Results for point defects in crystals that contain hafnium: defect formation energy, maximum shift of a host atom and outward shift of the neighbours

Listed here are defect formation energy, maximum shift of a host atom and outward shift of the neighbours for 7 point defects in crystals that contain hafnium. The values were obtained from calculations with SevenNet-l3i5 in SevenNet.

| crystal | crystal structure | defect | defect formation energy (eV) | max. shift of a host atom (Å) | mean outward shift of neighbours (Å) |
|---|---|---|---|---|---|
| HfO2 | P2_1/c | O vacancy (3-fold site), cell of 23 atoms | 7.0 | 0.106 | −0.015 |
| Hf2TaNbC4 | C2/m | Hf vacancy (site 3 of 3), cell of 31 atoms | 6.3 | 0.083 | 0.061 |
| Hf2CN | P2/m | Hf vacancy (site 1 of 4), cell of 23 atoms | 5.1 | 0.131 | 0.106 |
| HfTiGe2O8 | Immm | O vacancy (next to 2 Ge and 1 Ti), cell of 35 atoms | 3.9 | 0.417 | 0.147 |
| HfTi3CN3 | R3m | Ti-on-Hf antisite, cell of 32 atoms | 0.0 | 0.033 | −0.029 |
| Zr4Hf | P-6m2 | Zr-on-Hf antisite, cell of 40 atoms | 0.0 | 0.023 | 0.008 |
| HfTiSi4 | Amm2 | Ti-on-Si antisite (site 1 of 4), cell of 30 atoms | −0.1 | 0.207 | 0.033 |

Of the listed crystals, the O vacancy in HfO2 has the highest defect formation energy, at 7.0 eV, and the Ti-on-Si antisite in HfTiSi4 the lowest, at −0.1 eV. No consistent tendency links the outward shift of the neighbours to the defect formation energy among the listed crystals. Among the listed crystals, 3 contain titanium. Their mean defect formation energy is 1.3 eV, compared with 4.6 eV for the rest. Defect energies are given for neutral defects, with atoms exchanged with the pure elements.